Calculated density and Young's modulus for crystals that contain strontium

Let's look at 16 crystals that contain strontium. We use VASP with PBE to calculate their density and Young's modulus, and the table sums them up. The mean atomic mass in the table doesn't come from the calculations. We get it straight from the formula.

```
crystal            structure  mean atomic mass (u)  density (g/cm³)  Young's modulus (GPa)
SrCuSb          half-Heusler                    91             5.72                   32.0
Sr3CaSe4                Cmmm                    77             4.27                   69.2
SrLi3ScTe4             P-43m                    74             3.55                   18.6
BaSrHf2O6               Cmmm                    68             7.78                  241.4
SrCdPCl                 Pmm2                    67             4.06                   28.2
SrZrAg2S4               Cmm2                    65             4.79                   50.7
SrGa2P2             P6_3/mmc                    58             4.19                  106.5
Sr3CaPtO6               R-3c                    54             6.09                  139.4
SrSnO3      cubic perovskite                    51             6.07                  218.2
BaSrNb2O6              Fm-3m                    51             6.12                  220.6
BaSrZr2O6             P4/mmm                    50             5.62                  225.1
BaSrF4                  R-3m                    50             4.45                   68.2
Sr2PtSO6                I4/m                    50             6.75                  114.9
BaSrTi2O6              Fm-3m                    42             5.45                  265.5
Sr2ZrTiO6             P4/mmm                    41             5.09                  240.8
BaSr2Ti3O9             P-3m1                    40             5.30                  264.7
```

The table shows a clear tendency. Crystals whose Young's modulus is higher mostly have a mean atomic mass that is lower. Take BaSrHf2O6 and BaSrF4. The Young's modulus of BaSrHf2O6 is higher, 241.4 GPa against 68.2 GPa, but its mean atomic mass, 68 u, is higher than that of BaSrF4, 50 u.